The density, mean nearest-neighbour distance and minimum direct gap given here for 11 crystals of space group P3m1 that contain oxygen come from PBE calculations in Quantum ESPRESSO.

| crystal | density (g/cm³) | mean nearest-neighbour distance (Å) | minimum direct gap (eV) |
|---|---|---|---|
| CsLiSO | 3.0 | 2.17 | 1.03 |
| LiLaO2 | 4.4 | 2.20 | 2.14 |
| MgZn3O4 | 4.8 | 2.00 | 1.18 |
| CaZnCd2O4 | 5.1 | 2.14 | 0.63 |
| ScInO3 | 5.7 | 2.13 | 2.09 |
| Zn3CdO4 | 5.8 | 2.01 | 0.20 |
| LuAlO3 | 6.8 | 1.92 | 3.07 |
| ZrHfSiO6 | 7.2 | 2.00 | 2.50 |
| BaLiLaHf3O9 | 7.4 | 2.14 | 3.64 |
| ZrHfGeO6 | 7.7 | 2.12 | 2.25 |
| ZrHfSnO6 | 8.0 | 2.20 | 3.02 |

The minimum direct gap is largest for BaLiLaHf3O9 and smallest for Zn3CdO4, at 3.64 eV and 0.20 eV. Minimum direct gap and density tend to rise together: a larger minimum direct gap mostly means a higher density. The tendency fails for LiLaO2 compared with Zn3CdO4: minimum direct gap 2.14 eV against 0.20 eV, yet density 4.4 g/cm³ against 5.8 g/cm³, so its density is lower despite its larger minimum direct gap. Down the group, the minimum direct gap changes without a steady direction: ZrHfSiO6 2.50 eV, ZrHfGeO6 2.25 eV, ZrHfSnO6 3.02 eV. The minimum direct gap averages 0.67 eV among the 3 crystals that contain zinc and 2.47 eV among the others.